Calculations with PBEsol, carried out in Quantum ESPRESSO 7.5, provided the mean nearest-neighbour distance and surface energy of the 6 films that contain tantalum given in the table.

| crystal | crystal structure | film | mean nearest-neighbour distance (Å) | surface energy (J/m²) |
|---|---|---|---|---|
| Ta2WMo2(010) | Fmmm | 6.8 Å | 2.700 | 3.09 |
| ScTaPt2(010) | Amm2 | 7.3 Å | 2.646 | 1.97 |
| TaNb2N3(010) | Amm2 | 4.4 Å | 2.100 | 3.34 |
| HfTaC2(10-10) | R-3m | 5.5 Å | 2.067 | 4.05 |
| TaWO4(100) | Cmmm | 14.0 Å | 1.973 | 1.46 |
| Ta2ZnO6(001) | P4_2/mnm | 4.6 Å | 1.846 | 2.79 |

No clear relation between the mean nearest-neighbour distance and the surface energy is apparent in this table. The surface energy ranges from 1.46 J/m² for TaWO4(100) to 4.05 J/m² for HfTaC2(10-10).